For 10 crystals that contain aluminium we tabulate the mean nearest-neighbour distance and density. These are computed results, obtained with SevenNet-l3i5 using SevenNet. The mean atomic mass in the table is not a calculated result. It follows directly from the chemical formula.

```
crystal	structure	mean atomic mass (u)	mean nearest-neighbour distance (Å)	density (g/cm³)
ScAlGa2N4	P-42m	33.4	1.96	4.547
ZrAl2PbO6	Imm2	44.8	1.98	6.864
TaAlO4	Cmmm	45.3	1.95	7.115
BaTiAl2O6	I-42m	33.5	1.96	5.074
AlInAg2O4	P-1	52.7	2.03	6.577
Al3GaIn2As6	Cm	69.2	2.52	4.487
ScAlGa2In2N6	Cm	43.8	1.99	5.442
TaAlO4	P-4m2	45.3	1.92	7.480
Rb6AlInO6	Cm	53.6	2.29	4.072
AlCuS2	I-42d	38.7	2.29	3.430
```

For the density, the extremes are TaAlO4 (P-4m2) (7.480 g/cm³) and AlCuS2 (3.430 g/cm³), the former being the highest and the latter the lowest. There is a tendency, rather than a strict rule, for a larger mean nearest-neighbour distance to accompany a lower density. The trend does not hold for AlInAg2O4 and ScAlGa2N4. Although the mean nearest-neighbour distance of AlInAg2O4 is larger (2.03 Å against 1.96 Å), its density of 6.577 g/cm³ is higher than the 4.547 g/cm³ of ScAlGa2N4. The 6 crystals that contain oxygen have a mean density of 6.197 g/cm³, the others a mean of 4.476 g/cm³.